For 16 crystals of space group P-4m2 that contain nickel I computed the lattice parameter a, elastic constant C44, elastic constant C33 and Young's modulus with MACE-MPA-0. The calculations were carried out in MACE 0.3.16, and the table summarizes the results.

| crystal | a (Å) | C44 (GPa) | C33 (GPa) | Young's modulus (GPa) |
|---|---|---|---|---|
| Co4Ni3Mo | 3.57 | 144.5 | 324 | 289.97 |
| Cr3Fe3Ni2N2 | 3.76 | 85.7 | 418 | 276.91 |
| CrFe2Co2Ni7 | 3.56 | 136.2 | 301 | 275.07 |
| Co4Ni3Cu | 3.56 | 139.0 | 300 | 267.05 |
| MnFe2Co2Ni7 | 3.57 | 132.7 | 276 | 255.62 |
| MnCo4Ni3 | 3.56 | 135.4 | 273 | 253.84 |
| MnFeCo2Ni4 | 3.58 | 134.0 | 260 | 249.29 |
| Ti2MnAl2FeNi2 | 4.13 | 99.6 | 223 | 201.49 |
| V2CoNiSi2 | 3.87 | 79.9 | 267 | 188.12 |
| Mn2Ni3Cu3 | 3.64 | 103.5 | 203 | 184.33 |
| Mn2Ni3Au3 | 3.85 | 70.9 | 201 | 140.45 |
| Fe2Ni3Au3 | 3.81 | 67.7 | 214 | 138.81 |
| Ni3Cu3Sb2 | 3.80 | 46.3 | 189 | 120.41 |
| Mn2Ni3Ag3 | 3.86 | 68.4 | 169 | 117.62 |
| NiPd2RuGe2 | 3.72 | 32.7 | 237 | 91.17 |
| NiPd2MoGe2 | 3.71 | 20.4 | 229 | 73.58 |

Crystals with a higher elastic constant C44 tend to have a smaller lattice parameter a, although the trend is not strict. An exception is Ti2MnAl2FeNi2: its elastic constant C44 of 99.6 GPa is higher than that of NiPd2MoGe2 (20.4 GPa), but its lattice parameter a is larger, 4.13 Å compared with 3.71 Å. The lattice parameter a does not vary monotonically along the series Mn2Ni3Cu3 3.64 Å, Mn2Ni3Ag3 3.86 Å, Mn2Ni3Au3 3.85 Å, in which a single element moves down its group.